Table of density and lattice thermal conductivity at 300 K for crystals that contain aluminium

The density and lattice thermal conductivity at 300 K of 12 crystals that contain aluminium are tabulated below. I obtained them from calculations with PET-OMat-S, carried out in UPET.

```
crystal    structure  density (g/cm³)  lattice thermal conductivity at 300 K (W/(m K))
AlGaBi2          R3m            6.327                                               11
Al2Ga3N5         R3m            4.892                                              109
AlBN2          P-4m2            3.330                                               83
Al2S3         I4_1md            2.031                                                7
ScAl2N3         Immm            4.077                                               12
Al2InN3        I-4m2            4.759                                               83
AlGa2AsP2      I-4m2            3.853                                               25
Al2In3N5       I-4m2            5.685                                               52
Al2In3N5         R3m            5.630                                               43
Al3GaP4        P-43m            2.729                                               42
Al3Sb2P        I-4m2            3.673                                               23
Al2Se3          R-3c            4.585                                                5
```

The lattice thermal conductivity at 300 K ranges from 5 W/(m K) for Al2Se3 to 109 W/(m K) for Al2Ga3N5. Within this table, the lattice thermal conductivity at 300 K does not follow the density in either direction. Averaged over the 6 crystals that contain nitrogen, the lattice thermal conductivity at 300 K is 64 W/(m K), against 19 W/(m K) for the rest.